### Comparing outward shift of the neighbours, maximum shift of a host atom and maximum gap near the Fermi level across cadmium vacancies in crystals that contain selenium

Here we look at 12 cadmium vacancies in crystals that contain selenium. Their outward shift of the neighbours, maximum shift of a host atom and maximum gap near the Fermi level were calculated with r2SCAN, using the unnamed code, and are given in the table.

| crystal | crystal structure | defect | mean outward shift of neighbours (Å) | max. shift of a host atom (Å) | max. gap near the Fermi level (eV) |
|---|---|---|---|---|---|
| Cd6SeS5 | P3m1 | Cd vacancy (site 4 of 6), cell of 35 atoms | -0.069 | 0.13 | 1.4 |
| Cd6TeSe2S3 | Cm | Cd vacancy (site 6 of 6), cell of 35 atoms | -0.066 | 0.17 | 1.3 |
| Zn3Cd4SeS6 | R3m | Cd vacancy (site 1 of 4), cell of 41 atoms | -0.185 | 0.19 | 1.3 |
| ZnCd5Hg2Se8 | Cm | Cd vacancy (site 2 of 5), cell of 31 atoms | -0.189 | 0.22 | 0.8 |
| Cd5Se4S | Imm2 | Cd vacancy (next to 4 Se), cell of 29 atoms | -0.197 | 0.23 | 1.2 |
| Zn2CdSe3 | P6_3mc | Cd vacancy, cell of 47 atoms | -0.235 | 0.25 | 1.4 |
| Cd4HgTe4Se | Imm2 | Cd vacancy (next to 1 Se and 3 Te), cell of 29 atoms | -0.227 | 0.26 | 0.8 |
| Cd4Hg2Se5S | Cm | Cd vacancy (site 1 of 4), cell of 35 atoms | -0.216 | 0.27 | 0.7 |
| CdHg2Te2Se | P3m1 | Cd vacancy, cell of 23 atoms | -0.117 | 0.29 | 0.3 |
| ZnCd3HgSe5 | Cm | Cd vacancy (site 2 of 4), cell of 39 atoms | -0.241 | 0.31 | 0.9 |
| MgCdSeS | Pmm2 | Cd vacancy, cell of 31 atoms | -0.348 | 0.88 | 1.5 |
| Zn2Cd3TeSe4 | Imm2 | Cd vacancy (next to 2 Se and 2 Te), cell of 29 atoms | -0.363 | 0.92 | 1.0 |

Of all the crystals in the table, the Cd vacancy in Cd6TeSe2S3 has the largest outward shift of the neighbours (-0.066 Å) and the Cd vacancy in Zn2Cd3TeSe4 the smallest (-0.363 Å). In general, the outward shift of the neighbours goes down as the maximum shift of a host atom goes up, although not in every case.

The Cd vacancy in CdHg2Te2Se and the Cd vacancy in Cd5Se4S depart from this pattern. The maximum shift of a host atom is larger for the Cd vacancy in CdHg2Te2Se (0.29 Å) than for the Cd vacancy in Cd5Se4S (0.23 Å), yet the outward shift of the neighbours of the Cd vacancy in CdHg2Te2Se, at -0.117 Å, is larger than the -0.197 Å found for the Cd vacancy in Cd5Se4S. The same thing happens with the Cd vacancy in Cd4Hg2Se5S and the Cd vacancy in Zn2CdSe3. Even though the Cd vacancy in Cd4Hg2Se5S has the larger maximum shift of a host atom, at 0.27 Å versus 0.25 Å, its outward shift of the neighbours is larger: -0.216 Å for the Cd vacancy in Cd4Hg2Se5S and -0.235 Å for the Cd vacancy in Zn2CdSe3.